# Effective hole mass, band gap and effective electron mass of crystals that contain aluminium: calculated values

Using GPAW and r2SCAN+D3(BJ), we determined the effective hole mass, band gap and effective electron mass of 19 crystals that contain aluminium. The table summarizes these results. All calculations used structures previously relaxed with PBEsol. The mean atomic mass was not a result of the calculations but followed from the chemical formula.

| crystal | hole mass (mₑ) | band gap (eV) | mean atomic mass (u) | electron mass (mₑ) |
|---|---|---|---|---|
| Al2Ga3In3As8 (Pm) | 0.1 | 0.7 | 75 | 0.07 |
| Al4AsP3 (P-43m) | 0.3 | 1.6 | 34 | 0.30 |
| AlIn3O6 (Cm) | 1.5 | 1.7 | 47 | 0.23 |
| Al2SbAs (P3m1) | 0.3 | 0.8 | 63 | 0.14 |
| AlGaHgS4 (I-4) | 0.5 | 2.4 | 61 | 0.24 |
| AlBAsN (R3m) | 0.3 | 0.6 | 32 | 0.35 |
| InAlN2 (Pmc2_1) | 0.6 | 1.8 | 42 | 0.20 |
| AlGaInAs3 (P3m1) | 0.1 | 0.7 | 73 | 0.06 |
| Li2AlGaTe4 (I-4) | 0.4 | 2.0 | 78 | 0.49 |
| Al2BiAs (P-4m2) | 0.1 | 0.6 | 84 | 0.08 |
| AlGa3Sb2As2 (Pmm2) | 0.1 | 0.5 | 79 | 0.14 |
| LiAlO2 (R-3m) | 1.7 | 7.4 | 16 | 0.52 |
| Al4As3P (P-43m) | 0.3 | 1.7 | 45 | 0.30 |
| LiZnAlF6 (P312) | 2.0 | 6.6 | 24 | 0.58 |
| AlN (wurtzite) | 0.7 | 4.9 | 20 | 0.31 |
| Al2Ga2SbAs3 (Amm2) | 0.2 | 0.7 | 67 | 0.15 |
| Ba3Al3SiGe2H3 (R3) | 0.7 | 0.9 | 56 | 0.26 |
| Al2InAs3 (I-4m2) | 0.2 | 1.6 | 66 | 0.10 |
| GaAlN2 (Pmc2_1) | 0.6 | 3.7 | 31 | 0.26 |

The extremes of the effective electron mass were 0.58 mₑ for LiZnAlF6 and 0.06 mₑ for AlGaInAs3. The data showed a general tendency for the effective hole mass to be larger where the effective electron mass was larger.

The comparison of AlBAsN with AlIn3O6 ran counter to this: an effective electron mass of 0.35 mₑ against 0.23 mₑ came with an effective hole mass of 0.3 mₑ against 1.5 mₑ, so the effective hole mass of AlBAsN was smaller. The 3 crystals that contain lithium had a mean effective electron mass of 0.53 mₑ, compared with 0.20 mₑ for the others.